# Table of calculated density, formation energy and volume per atom: crystals that contain rubidium

We calculate the density, formation energy and volume per atom of 11 crystals that contain rubidium with PBEsol, using GPAW 26.7.0, and collect the values in the table below. We take the mean atomic mass from the formula, not from the calculations.

| crystal | density (g/cm³) | formation energy (eV/atom) | volume per atom (Å³) | mean atomic mass (u) |
|---|---|---|---|---|
| RbMgHBr2 (Pmmm) | 3.8 | −1.25 | 23.9 | 54 |
| RbKAl2Cl8 (Cmmm) | 2.5 | −1.68 | 25.9 | 39 |
| RbLuS2 (R-3m) | 5.3 | −1.87 | 25.3 | 81 |
| RbAgCl2 (P-3m1) | 4.2 | −1.14 | 26.2 | 66 |
| CsRbSn2Cl6 (P4/mmm) | 3.3 | −1.48 | 33.4 | 67 |
| Rb2Au2IBr5 (P1) | 5.4 | −0.96 | 33.5 | 109 |
| CsRbAgSbI6 (P4mm) | 4.8 | −0.95 | 41.8 | 121 |
| RbI (rock salt) | 3.6 | −1.66 | 48.6 | 106 |
| CsRbSnI5Cl (Imm2) | 4.5 | −1.19 | 41.1 | 112 |
| Rb2MgZnH6 (Fm-3m) | 3.5 | −0.16 | 12.6 | 27 |
| RbAu3Se2 (P-3m1) | 8.2 | −0.36 | 28.1 | 139 |

RbKAl2Cl8 marks the lower end of the density values with 2.5 g/cm³, and RbAu3Se2 the upper end with 8.2 g/cm³. The table shows a tendency for the density to increase along with the mean atomic mass. Counter to this tendency, the density of CsRbSn2Cl6 (3.3 g/cm³) is lower than that of RbMgHBr2 (3.8 g/cm³), even though the mean atomic mass of CsRbSn2Cl6 is higher (67 u vs 54 u). Although CsRbSn2Cl6 has the heavier atoms, it has the lower density. The reason is the volume per atom: 33.4 Å³ for CsRbSn2Cl6 against 23.9 Å³ for RbMgHBr2. The extra room more than offsets the extra mass. The 4 crystals that contain chlorine have a mean density of 3.6 g/cm³, the others a mean of 4.9 g/cm³.